Minimum direct gaps of crystals that contain molybdenum

Below are the minimum direct gaps of 8 crystals that contain molybdenum. They come from PBE+D2 calculations in ABINIT 10.8.3. The crystal structures were relaxed with PBE+D3(BJ) beforehand. The mean atomic mass follows directly from the composition. It is not computed.

```
crystal,minimum direct gap (eV),mean atomic mass (u)
MoS2 (R3m),1.8,53
MoS2 (P6_3/mmc),1.7,53
MoSe2 (P6_3/mmc),1.5,85
Mo2SeS3 (P3m1),1.3,61
Mo2TeSe3 (P3m1),1.1,93
Mo3Se2S4 (P1),1.0,64
MoTeS (Cm),1.0,85
Mo2Te3Se (P3m1),0.9,109
```

A trend links the two properties. When the minimum direct gap is larger, the mean atomic mass is usually lower. Compare MoSe2 with Mo3Se2S4. The minimum direct gap of MoSe2 is larger, at 1.5 eV against 1.0 eV. But its mean atomic mass is higher, at 85 u against 64 u. The 3 crystals that contain tellurium have a mean minimum direct gap of 1.0 eV. The others have a mean of 1.5 eV.